**Films that contain magnesium and their ionisation energy and electron affinity**

The following table gives ionisation energy and electron affinity for 14 films that contain magnesium. Each value is a calculated one. The method is HSE03, and the program is VASP. These calculations start from structures relaxed beforehand with PBEsol.

| crystal | crystal structure | film | ionisation energy (eV) | electron affinity (eV) |
|---|---|---|---|---|
| SrMgTi2O6(0001) | – | 9 Å, Sr at the surface | 3.987 | 0.833 |
| MgO(001) | rock salt | 6.3 Å | 6.163 | 1.565 |
| MgTiO3(0001) | R-3 | 18.5 Å | 6.870 | 1.881 |
| YbMg2Sb2(0001) | P-3m1 | 14.8 Å | 4.087 | 2.557 |
| MgTi2SnO6(0001) | – | 9 Å, Sn at the surface | 6.362 | 2.592 |
| MgGeN2(100) | Pna2_1 | 5.5 Å | 5.535 | 3.100 |
| Mg4CdS5(100) | I-4m2 | 8.1 Å | 6.678 | 3.217 |
| MgZnO2(11-20) | P3m1 | 9.8 Å | 6.730 | 3.230 |
| Mg2BrCl3(11-20) | P-6m2 | 8.6 Å | 7.357 | 3.232 |
| MgTi2GeO6(0001) | – | 9 Å, Ge at the surface | 6.688 | 3.365 |
| Mg3Bi2(11-20) | P-3m1 | 4.7 Å | 4.699 | 3.438 |
| Mg2SeS(11-20) | R-3m | 9.4 Å | 5.300 | 3.538 |
| MgZn3O4(11-20) | P3m1 | 8.1 Å | 6.822 | 3.751 |
| MgZnHgTe3(100) | Imm2 | 11.2 Å | 5.562 | 3.766 |

- The electron affinity ranges from 0.833 eV for SrMgTi2O6(0001) to 3.766 eV for MgZnHgTe3(100).
- In this set, the electron affinity does not follow the ionisation energy in any clear way.
- Compare MgTiO3(0001) and MgZn3O4(11-20). Their ionisation energy is almost equal, at 6.870 eV and 6.822 eV. Their electron affinity differs, at 1.881 eV and 3.751 eV.
- The mean electron affinity is 2.168 eV for the 4 crystals that contain titanium. It is 3.139 eV for the remaining ones.